Crystals that contain oxygen and their effective electron masses

For 12 crystals that contain oxygen, the effective electron masses were calculated with LDA, using FLEUR. The results are given in the following table. Structural relaxation had been carried out separately, with PBEsol, prior to these calculations. The column for the mean atomic mass was determined by the formula of each compound, not by the calculations. These results did not settle which of the crystals could actually be made. Some of them were purely hypothetical.

\begin{tabular}{lrr}
\hline
crystal & electron mass (mₑ) & mean atomic mass (u) \\
\hline
SiO2 (rutile) & 0.45 & 20.0 \\
Sr2ZrSnO6 (P4/m) & 0.45 & 48.1 \\
ScZnInO4 (R3m) & 0.26 & 41.3 \\
ZrGeO4 (Cmmm) & 0.37 & 38.0 \\
Na2O (Pn-3m) & 0.23 & 20.7 \\
ZnIn4CdO8 (F-43m) & 0.16 & 54.6 \\
AlCuO2 (R-3m) & 0.70 & 30.6 \\
Ba2HfTiO6 (P4/mmm) & 0.62 & 59.7 \\
HfSiO4 (Cmmm) & 0.52 & 45.1 \\
ZrO2 (fluorite) & 0.75 & 41.1 \\
ZrO2 (P4\_2/nmc) & 0.75 & 41.1 \\
CaO (rock salt) & 0.55 & 28.0 \\
\hline
\end{tabular}

The values in the table gave no indication that the effective electron mass depended on the mean atomic mass in a systematic way. Although the mean atomic mass of ScZnInO4, 41.3 u, was close to that of ZrO2 (P4_2/nmc), 41.1 u, their effective electron mass differed markedly, at 0.26 mₑ and 0.75 mₑ.